## Computed density and minimum optical phonon frequency for crystals that contain lithium

For 10 crystals that contain lithium, we calculated density and minimum optical phonon frequency with PBEsol in the unnamed plane-wave code. The results are in the table.

| crystal | structure | density (g/cm³) | min. optical phonon at Γ (cm⁻¹) |
|---|---|---|---|
| LiPbN | P4_2/mmc | 7.6 | −87 |
| Li2GeSe3 | Cm | 3.9 | 34 |
| CaLiPb | P-6m2 | 5.6 | 50 |
| LiGa3 | Cu3Au type | 5.6 | 95 |
| LiSbO3 | R-3 | 5.1 | 138 |
| Li3VO4 | Pmn2_1 | 2.7 | 139 |
| LiSc2Ru | Heusler | 4.9 | 160 |
| LiScS2 | R-3m | 2.8 | 193 |
| SrLiO2 | P4/mmm | 4.1 | 202 |
| Li3Y | Fm-3m | 2.0 | 222 |

A higher density tends to go with a lower minimum optical phonon frequency. Compare LiSbO3 and Li2GeSe3. LiSbO3 has a higher density (5.1 g/cm³, against 3.9 g/cm³ for Li2GeSe3), but a higher minimum optical phonon frequency (138 cm⁻¹, against 34 cm⁻¹). The density is highest for LiPbN, with 7.6 g/cm³, and lowest for Li3Y, with 2.0 g/cm³. Negative values in this table mark imaginary phonon frequencies. Where one appears, the structure is not stable in this form.